Calculations with r2SCAN in VASP were carried out for 20 silicon vacancies, and the resulting defect formation energy, maximum shift of a host atom and outward shift of the neighbours are collected below.

| crystal | crystal structure | defect | defect formation energy (eV) | max. shift of a host atom (Å) | mean outward shift of neighbours (Å) |
|---|---|---|---|---|---|
| Si4Ge3 | Cm | Si vacancy (site 2 of 8), cell of 27 atoms | 3.06 | 0.223 | -0.15 |
| SiGe2 | P3m1 | Si vacancy (site 2 of 2), cell of 23 atoms | 2.64 | 0.343 | -0.09 |
| Si7Ge | I-42m | Si vacancy (site 1 of 3), cell of 31 atoms | 3.87 | 0.128 | -0.11 |
| NbSi3C4 | R3m | Si vacancy (site 1 of 3), cell of 31 atoms | 5.83 | 0.215 | 0.21 |
| TaWMoSi6 | Fmm2 | Si vacancy (next to 1 Mo, 5 Si, 3 Ta and 1 W), cell of 26 atoms | 2.84 | 0.073 | 0.01 |
| Sr3CaSi8 | R32 | Si vacancy (site 1 of 2), cell of 23 atoms | 1.18 | 0.560 | -0.04 |
| ZrCuSiP | P4/nmm | Si vacancy, cell of 31 atoms | 1.95 | 0.055 | 0.02 |
| Ta5Si3 | P6_3/mcm | Si vacancy, cell of 31 atoms | 2.10 | 0.282 | 0.00 |
| Si5GeN8 | Pm | Si vacancy (site 3 of 5), cell of 27 atoms | 11.93 | 0.205 | 0.14 |
| W2MoSi6 | C222 | Si vacancy (next to 3 Mo, 5 Si and 2 W), cell of 35 atoms | 1.04 | 0.171 | -0.05 |
| BaSi2 | P4_332 | Si vacancy, cell of 23 atoms | 1.04 | 0.514 | 0.11 |
| Si5Sn | P2_1/m | Si vacancy (site 3 of 5), cell of 23 atoms | 2.73 | 1.925 | -0.53 |
| Ti2Si3C5 | P3m1 | Si vacancy (site 1 of 3), cell of 29 atoms | 7.24 | 0.478 | 0.42 |
| CoNiSi4 | P4/mmm | Si vacancy, cell of 23 atoms | 2.30 | 0.036 | 0.00 |
| Si4GeC3 | Pm | Si vacancy (site 4 of 8), cell of 31 atoms | 0.92 | 0.404 | 0.19 |
| ZrSiS | P4/nmm | Si vacancy, cell of 23 atoms | 1.94 | 0.075 | 0.00 |
| Si15Ge | Amm2 | Si vacancy (site 7 of 8), cell of 31 atoms | 3.77 | 0.136 | -0.09 |
| Si4GeC | P3m1 | Si vacancy (site 3 of 4), cell of 23 atoms | 2.54 | 0.470 | 0.27 |
| Si7GeSn2 | Imm2 | Si vacancy (site 4 of 7), cell of 29 atoms | 2.08 | 2.339 | -0.60 |
| Al2SiO5 | P-1 | Si vacancy (site 1 of 2), cell of 31 atoms | 14.93 | 0.238 | 0.15 |

The defect formation energy and the outward shift of the neighbours do not appear to be related in any clear way here. Values of the outward shift of the neighbours range from -0.60 Å for the Si vacancy in Si7GeSn2 to 0.42 Å for the Si vacancy in Ti2Si3C5. A similar defect formation energy does not imply a similar outward shift of the neighbours: the Si vacancy in Ta5Si3 and the Si vacancy in Si7GeSn2, with 2.10 eV and 2.08 eV, have an outward shift of the neighbours of 0.00 Å and -0.60 Å, respectively. The 4 crystals that contain carbon have a mean outward shift of the neighbours of 0.27 Å, the others one of -0.08 Å.